Point defects in crystals that contain nitrogen: defect formation energy and gap between filled and empty levels

The defect formation energy and gap between filled and empty levels of 10 point defects in crystals that contain nitrogen were calculated with PBEsol, using VASP 6.6.1, and are given in the table.

```
crystal     crystal structure                                               defect  defect formation energy (eV)  gap between filled and empty levels (eV)
Mg2SiSnN4                 I-4    Si-on-Mg antisite (site 1 of 2), cell of 32 atoms                           3.9                                       0.0
GaAlN2                   P3m1                  Al-on-Ga antisite, cell of 36 atoms                          -1.8                                       3.0
Ge2SiN4                  Imma                         Si vacancy, cell of 27 atoms                           8.9                                       1.8
ScInN2               I4_1/amd                  In-on-Sc antisite, cell of 32 atoms                           4.4                                       1.5
YScInN3                  P3m1                          Y vacancy, cell of 23 atoms                           8.6                                       0.0
Si2GeSn3N8                 Pm    Si-on-Sn antisite (site 1 of 3), cell of 28 atoms                          -3.2                                       1.4
Al2GaN3                  P3m1  N vacancy (next to 1 Al and 3 Ga), cell of 23 atoms                           3.8                                       0.0
NaScNCl                   R3m                          N vacancy, cell of 51 atoms                           4.3                                       0.2
Sc3Al2N5                 R-3m            N vacancy (site 1 of 3), cell of 39 atoms                           3.4                                       0.0
Y2InN3                 I4/mmm                   Y-on-In antisite, cell of 30 atoms                          -4.1                                       0.6
```

Gap between filled and empty levels and defect formation energy are not clearly related here.

All defects are neutral, with energies referred to atoms exchanged with the pure elements.